# Density of states near the Fermi level and work function of films that contain platinum from calculation

Here I collect 8 films that contain platinum and give their density of states near the Fermi level and work function, each calculated with PBEsol using SIESTA 5.4.2. Before these calculations, I relaxed the crystal structures with r2SCAN.

```
crystal          crystal structure    film  DOS within 0.2 eV of the Fermi level (states/eV per atom)  work function (eV)
AlCu3Pt4(100)               I4/mmm   9.9 Å                                                        0.4                 5.0
Al2NiPt(100)                I4/mmm  10.4 Å                                                        0.4                 4.7
PtTe(10-10)              NiAs type  11.0 Å                                                        0.5                 4.6
Cu2Pt(010)                  P2_1/m   4.0 Å                                                        0.7                 4.8
CuPt2W(110)                 P4/mmm   7.8 Å                                                        0.7                 4.9
Ti2NiPtSi2(100)             Pmn2_1   5.6 Å                                                        1.0                 4.3
NbPt8(001)                  I4/mmm   7.8 Å                                                        1.1                 5.1
Ni2PtRu3(100)                 Pmma   5.6 Å                                                        1.6                 4.7
```

I find the largest work function for NbPt8(001), 5.1 eV, and the smallest for Ti2NiPtSi2(100), 4.3 eV. As far as this table goes, the work function does not follow the density of states near the Fermi level in any recognisable way. Of the crystals in the table, 3 contain nickel. Their mean work function is 4.6 eV, while the others average 4.9 eV.